### The volume per atom and density of crystals of space group Fm-3m

The table below holds the volume per atom and density of 14 crystals of space group Fm-3m, obtained from PET-OMat-S calculations performed in UPET. The mean atomic mass requires no calculation, as the formula determines it.

```
crystal	volume per atom (Å³)	density (g/cm³)	mean atomic mass (u)
Li6CoCl8	18.16	2.3	25.61
Al2SnPbO6	10.86	7.3	47.59
La2TiNiO6	12.13	6.6	48.04
Pr2TiZnO6	12.30	6.6	49.11
Ni3Si	10.76	7.9	51.04
BaTi2PbO6	12.82	6.9	53.63
Ba2ZrPbO6	15.75	7.1	66.91
Cs2TlMoF6	22.10	5.1	68.01
Ag2PtCl6	24.05	4.8	69.28
Ni3Sb	12.94	9.6	74.46
AlAg3	17.18	8.5	87.65
Rb2PtI6	42.52	4.9	125.27
In3Bi	29.25	7.9	138.36
Hg6Mo	22.98	13.4	185.64
```

Crystals with a higher mean atomic mass tend to have a larger volume per atom as well. Compared with Li6CoCl8, Ni3Si has a higher mean atomic mass, 51.04 u against 25.61 u, and nevertheless a smaller volume per atom, 10.76 Å³ against 18.16 Å³.